**A comparison of mean nearest-neighbour distance, net spin moment per atom and band gap among crystals that contain caesium**

Using PBEsol calculations run in VASP, the mean nearest-neighbour distance, net spin moment per atom and band gap were determined for 6 crystals that contain caesium. The results are shown below. Unlike the other columns, the mean atomic mass does not come from the calculations. It is fixed by the formula of each crystal.

```
crystal     structure  mean atomic mass (u)  mean nearest-neighbour distance (Å)  net moment per atom (μB)  band gap (eV)
CsSrFe4As4       C2/m                 74.36                                 2.49                       0.2            0.0
Cs2NaFeF6       Fm-3m                 45.86                                 2.23                       0.5            1.5
Cs4LiFeBr8     P4/mmm                 88.12                                 2.77                       0.2            0.0
CsKMnH6         F-43m                 25.89                                 1.96                       0.3            2.3
Cs2MnSe2         Ibam                 95.74                                 2.96                       1.0            1.0
CsMnAs         P4/nmm                 87.59                                 2.81                       0.0            0.0
```

Sorting the crystals by band gap reveals a general tendency for the net spin moment per atom to be larger where the band gap is larger. A counterexample is provided by CsKMnH6, whose band gap of 2.3 eV is larger than the 1.0 eV of Cs2MnSe2, while its net spin moment per atom of 0.3 μB is smaller than that of Cs2MnSe2, which is 1.0 μB.